Volume per atom, density, band gap and effective hole mass of crystals of three elements

Here we collect the volume per atom, density, band gap and effective hole mass of 14 crystals of three elements. Every value was calculated with PBEsol+D3(BJ), using SIESTA 5.4.2.

| crystal | volume per atom (Å³) | density (g/cm³) | band gap (eV) | hole mass (mₑ) |
|---|---|---|---|---|
| Al3InO6 (R3) | 9.39 | 5.157 | 3.6 | 2.198 |
| ZnCO3 (R-3c) | 9.26 | 4.497 | 3.8 | 1.642 |
| CdH2O2 (P-3m1) | 9.24 | 5.261 | 1.5 | 1.052 |
| Mg5ZnO6 (Cmmm) | 9.31 | 4.206 | 2.9 | 0.819 |
| In3BP4 (P-43m) | 21.02 | 4.732 | 0.5 | 0.456 |
| Al2SeS (Cm) | 22.25 | 3.078 | 1.0 | 0.433 |
| Zn5SeS4 (I-4m2) | 19.68 | 4.506 | 2.1 | 0.381 |
| MgZnSe2 (P3m1) | 24.16 | 4.256 | 1.8 | 0.362 |
| Ga2InN3 (Cm) | 12.64 | 6.488 | 0.9 | 0.289 |
| Al3As2P (Imm2) | 21.82 | 3.321 | 1.3 | 0.274 |
| GaInS2 (R3m) | 22.50 | 4.588 | 1.0 | 0.268 |
| Zn3TeS2 (P3m1) | 21.74 | 4.938 | 0.4 | 0.246 |
| MgHgSe2 (P-4m2) | 27.30 | 5.822 | 0.8 | 0.219 |
| GaIn3P4 (R3m) | 23.79 | 4.695 | 0.6 | 0.158 |

A larger volume per atom mostly goes with a smaller effective hole mass in this table, although the trend is not strict. Not every crystal fits, though. MgZnSe2 has a larger volume per atom than Zn3TeS2 (24.16 Å³ against 21.74 Å³), yet a larger effective hole mass (0.362 mₑ against 0.246 mₑ). The 4 crystals that contain oxygen have a mean effective hole mass of 1.428 mₑ. The others average 0.309 mₑ. Al3InO6 and Mg5ZnO6 are almost twins in volume per atom (9.39 Å³ and 9.31 Å³) but not in effective hole mass, where they reach 2.198 mₑ and 0.819 mₑ.

Keep in mind that PBEsol+D3(BJ) usually gives band gaps smaller than those measured.